We calculated the maximum atomic spin moment, volume per atom and density of 12 crystals of space group P3m1 that contain oxygen with PBEsol in VASP. The results are collected in the table. Mean atomic masses are obtained from the chemical formula, not from the calculations.

```
crystal   mean atomic mass (u)  max. spin moment of an atom (μB)  volume per atom (Å³)  density (g/cm³)
LaTiO3                    47.0                               0.8                 12.85              6.1
CeScO3                    46.6                               0.8                 12.96              6.0
Ce2YScO6                  51.0                               0.9                 13.51              6.3
ZnNiO2                    39.0                               1.2                 11.25              5.8
CdNiO2                    50.8                               1.5                 13.35              6.3
Co2SO                     41.5                               1.6                 12.06              5.7
Co3SnO4                   44.9                               2.3                 12.45              6.0
Cd5CoO6                   59.7                               2.6                 15.42              6.4
CoHg5O6                   96.5                               2.6                 15.94             10.0
FeCoO2                    36.7                               3.6                  9.30              6.6
LaEuO3                    67.8                               6.0                 15.02              7.5
LaGd2YO6                  63.8                               6.8                 14.23              7.4
```

Crystals with a larger maximum atomic spin moment mostly have a higher density as well. Co2SO does not follow this tendency: its maximum atomic spin moment is larger than that of LaTiO3 (1.6 μB compared with 0.8 μB), yet its density is lower (5.7 g/cm³ compared with 6.1 g/cm³). Of the crystals in the table, 3 contain lanthanum. Their mean maximum atomic spin moment is 4.5 μB, while the others average 1.9 μB.